### Volume per atom, density of states near the Fermi level and formation energy of crystals that contain tin

The table below lists the volume per atom, density of states near the Fermi level and formation energy of 8 crystals that contain tin, calculated with AM05 in SIESTA. We should add that the mean atomic mass does not come from the calculations, since it is fixed by the chemical formula alone.

| crystal | structure | volume per atom (Å³) | DOS within 0.2 eV of the Fermi level (states/eV per atom) | mean atomic mass (u) | formation energy (eV/atom) |
|---|---|---|---|---|---|
| CaTl2Sn | P4/mmm | 27.312 | 0.516 | 141.9 | -0.3327 |
| Ge5SnPb4 | I-4 | 31.857 | 0.132 | 131.1 | 0.2128 |
| InSn | CsCl type | 26.436 | 0.506 | 116.8 | 0.0113 |
| Ag3Pd3Sn2 | Pmm2 | 16.861 | 0.378 | 110.0 | -0.2476 |
| SnSb2Te2S2 | I-4m2 | 27.837 | 0.385 | 97.4 | -0.0692 |
| GeSnAs2 | I-42d | 24.947 | 0.265 | 85.3 | 0.1417 |
| GeSnP2 | I-42d | 22.201 | 0.247 | 63.3 | 0.1593 |
| Ag2PdSnO4 | I-4m2 | 12.765 | 0.345 | 63.1 | -0.5603 |

In the table, Ge5SnPb4 has the largest volume per atom and Ag2PdSnO4 the smallest, with values of 31.857 Å³ and 12.765 Å³ respectively. On the whole, crystals with a higher mean atomic mass also tend to have a larger volume per atom, although the trend is not without exceptions. InSn is one case that doesn't fit. Its mean atomic mass of 116.8 u is higher than the 97.4 u of SnSb2Te2S2. Its volume per atom of 26.436 Å³ is smaller than the 27.837 Å³ of SnSb2Te2S2. We see the same kind of departure in Ag3Pd3Sn2 and GeSnAs2. Of the two, Ag3Pd3Sn2 has the higher mean atomic mass, with 110.0 u against 85.3 u for GeSnAs2, and yet the volume per atom of Ag3Pd3Sn2, 16.861 Å³, is smaller than that of GeSnAs2, 24.947 Å³. With 63.3 u and 63.1 u, GeSnP2 and Ag2PdSnO4 hardly differ in mean atomic mass, and yet the volume per atom of GeSnP2, 22.201 Å³, is clearly distinct from that of Ag2PdSnO4, 12.765 Å³.